Table of formation energy, maximum zone-centre phonon frequency without LO shift, density and Young's modulus, crystals of two elements

The table lists formation energy, maximum zone-centre phonon frequency without LO shift, density and Young's modulus for 8 crystals of two elements. All values were calculated with PBEsol in GPAW.

```
crystal             formation energy (eV/atom)  max. phonon at Γ, no LO shift (cm⁻¹)  density (g/cm³)  Young's modulus (GPa)
TaSi2 (I4/mmm)                          -0.503                                349.78             9.08                 353.08
GaPt3 (Cu3Au type)                      -0.466                                198.89            18.44                 249.36
FeSe2 (Pnnm)                            -0.464                                327.78             7.40                 247.00
NbSi (Cmmm)                             -0.405                                408.73             6.51                 205.12
LiPb (CsCl type)                        -0.311                                259.91             8.23                  38.31
Li3Ga (Fm-3m)                           -0.202                                384.13             2.37                  42.92
RbH (rock salt)                         -0.191                                443.70             2.77                  22.24
WMo (CsCl type)                         -0.014                                189.34            14.99                 370.14
```

Crystals with a higher density mostly have a higher Young's modulus as well. LiPb does not follow this. Its density is higher than that of NbSi, 8.23 g/cm³ against 6.51 g/cm³. Yet its Young's modulus is lower: 38.31 GPa against 205.12 GPa. WMo has the highest Young's modulus in the table, 370.14 GPa. The lowest Young's modulus belongs to RbH, with 22.24 GPa.